Worked example: volume per atom and product of resistivity and mean free path of crystals of two elements

We start with a table of 17 crystals of two elements. Its columns show the volume per atom and product of resistivity and mean free path, each calculated with VASP at the PBEsol level.

| crystal | volume per atom (Å³) | resistivity × mean free path (×10⁻¹⁶ Ω m²) |
|---|---|---|
| ScBi (rock salt) | 26.212 | 39.26 |
| ScTe (NiAs type) | 24.610 | 17.43 |
| AuBi (P4/mmm) | 22.953 | 8.80 |
| SnP (rock salt) | 20.982 | 8.86 |
| MgCd (Pmma) | 20.463 | 12.22 |
| Ag3Pd2 (P-3m1) | 17.782 | 15.36 |
| Ta5Nb (P-3m1) | 17.654 | 4.92 |
| Ta2W3 (R-3m) | 16.377 | 10.86 |
| Al5Ag (P4/mmm) | 16.215 | 6.78 |
| ZrNi (Cmcm) | 16.157 | 14.19 |
| TaW3 (Fm-3m) | 16.091 | 8.72 |
| Al4Cu (I4/mmm) | 14.952 | 7.01 |
| Ir3Mo (P-6m2) | 14.323 | 6.70 |
| RuOs (P-6m2) | 13.627 | 5.13 |
| IrRu5 (P-6m2) | 13.444 | 5.02 |
| CoOs (P-3m1) | 12.390 | 6.55 |
| ZrN (rock salt) | 11.809 | 6.59 |

Broadly speaking, where the product of resistivity and mean free path is larger, the volume per atom is larger as well. Compared with Ta5Nb, Al4Cu has the larger product of resistivity and mean free path (7.01 ×10⁻¹⁶ Ω m² against 4.92 ×10⁻¹⁶ Ω m²), yet its volume per atom of 14.952 Å³ is smaller than the 17.654 Å³ of Ta5Nb. Two crystals can share nearly the same product of resistivity and mean free path and still differ in volume per atom: AuBi has 8.80 ×10⁻¹⁶ Ω m² and 22.953 Å³, while TaW3 has 8.72 ×10⁻¹⁶ Ω m² and 16.091 Å³. The largest product of resistivity and mean free path in this table is that of ScBi, 39.26 ×10⁻¹⁶ Ω m², while the smallest is that of Ta5Nb, 4.92 ×10⁻¹⁶ Ω m².